For 11 crystals that contain gallium I calculated the band gaps with mBJ, using VASP 6.6.1, and the following table sets out the results. The geometries used here come from an earlier relaxation with PBE, which is a different method. The mean atomic mass is taken from the formula, so it is not a calculated result like the rest of the table.

| crystal | mean atomic mass (u) | band gap (eV) |
|---|---|---|
| Ga2O3 (Ia-3) | 37.5 | 4.296 |
| Al2GaIn3N6 (Cm) | 46.0 | 1.781 |
| Al3GaSe6 (R3) | 62.4 | 1.277 |
| AlGa5N6 (R3) | 38.3 | 3.245 |
| Ga2PN (P-4m2) | 46.1 | 0.464 |
| Al2Ga3N5 (I-4m2) | 33.3 | 3.383 |
| YSc4GaN6 (P2/m) | 35.2 | 1.325 |
| MgGa2O4 (spinel) | 32.5 | 5.205 |
| GaInAsP (Pmm2) | 72.6 | 1.041 |
| Ga4InAs5 (Imm2) | 76.8 | 0.894 |
| Sc2AlGa2N5 (I4mm) | 32.6 | 1.365 |

On the whole, crystals with a larger band gap have a lower mean atomic mass, though the rule is not strict. Compare Ga2O3 and Sc2AlGa2N5. The band gap is 4.296 eV for Ga2O3 and 1.365 eV for Sc2AlGa2N5, the mean atomic mass 37.5 u and 32.6 u. Here the crystal with the larger band gap has the higher mean atomic mass, contrary to the trend. At one end of the range in band gap stands MgGa2O4 with 5.205 eV, at the other Ga2PN with 0.464 eV.